Calculated change in volume per atom and distance to the site's neighbours of point defects in crystals that contain magnesium

The following table gives calculated values of change in volume per atom and distance to the site's neighbours for 10 point defects in crystals that contain magnesium. The calculations were carried out in SevenNet at the SevenNet-l3i5 level.

```
crystal      crystal structure                      defect  change in volume (%)  mean distance to neighbours (Å)
MgAlInO4                   R3m  Zn-doped, cell of 28 atoms                 2.296                             2.06
Mg3Zn4O7                    Cm                     14.3% N                 0.545                             2.03
Mg2ZrO4                  I-42d                     6.25% N                 0.712                             2.07
LiMg6MnO8               P4/mmm   H-doped, cell of 32 atoms                 1.045                             2.23
MgZn3O4                     Pm                       25% N                 0.193                             2.02
MgO                      Pm-3n  Li-doped, cell of 24 atoms                -0.573                             2.04
MgWO4                     P2/c  Nb-doped, cell of 24 atoms                 1.244                             2.05
MgO2                      Pa-3                     6.25% B                 3.422                             1.30
Mg4Zn3O7                  R-3m                    16.7% In                 3.013                             2.46
Mg3Pb4Se4S3                R3m  Cl-doped, cell of 42 atoms                 0.003                             3.03
```

The distance to the site's neighbours spans a range from 1.30 Å for MgO2 with 6.25% B up to 3.03 Å for Cl-doped Mg3Pb4Se4S3. Across this table, the change in volume per atom and the distance to the site's neighbours show no clear relation to each other.